### Table of density and volume per atom for crystals that contain nitrogen

For 16 crystals that contain nitrogen, the density and volume per atom were calculated with PBE, using the unnamed plane-wave code, and are given below. The mean atomic mass was taken from the formula and was not calculated.

| crystal | density (g/cm³) | mean atomic mass (u) | volume per atom (Å³) |
|---|---|---|---|
| TaN (WC type) | 14.8 | 97.5 | 10.9 |
| Hf2TaN2 (P6/mmm) | 12.4 | 113.2 | 15.2 |
| TaRhN2 (P4/mmm) | 12.2 | 78.0 | 10.6 |
| Mo4N (P-43m) | 8.9 | 79.6 | 14.9 |
| HfB3N (C2/m) | 7.6 | 45.0 | 9.8 |
| Zr5AlN6 (P-6m2) | 6.7 | 47.3 | 11.7 |
| HfAl2N3 (P6_3mc) | 6.2 | 45.7 | 12.2 |
| LiTaBe2N3 (Fmm2) | 6.0 | 35.4 | 9.8 |
| GaInN (P6mm) | 4.4 | 66.2 | 25.0 |
| Sc2AlN3 (P6_3mc) | 3.4 | 26.5 | 13.1 |
| Ca2Zr2N (P6/mmm) | 3.0 | 55.3 | 30.2 |
| BaAlC3N3 (Fm-3m) | 3.0 | 30.3 | 16.7 |
| K2ZnCdC6N6 (Fm-3m) | 1.8 | 25.8 | 23.4 |
| Mg3ZrN2 (P6/mmm) | 1.7 | 32.0 | 30.6 |
| Mg4TiN (F-43m) | 1.6 | 26.5 | 27.5 |
| Mg3TiN (P4/mmm) | 1.6 | 27.0 | 28.6 |

- Crystals with a larger volume per atom mostly had a lower density.
- One counterexample was Hf2TaN2, whose volume per atom of 15.2 Å³ was larger than that of LiTaBe2N3, at 9.8 Å³. Its density, 12.4 g/cm³, was nevertheless higher than the 6.0 g/cm³ found for LiTaBe2N3.
- Although Hf2TaN2 had the larger volume per atom, it was the denser of the two, because its atoms were heavier on average (113.2 u against 35.4 u for LiTaBe2N3).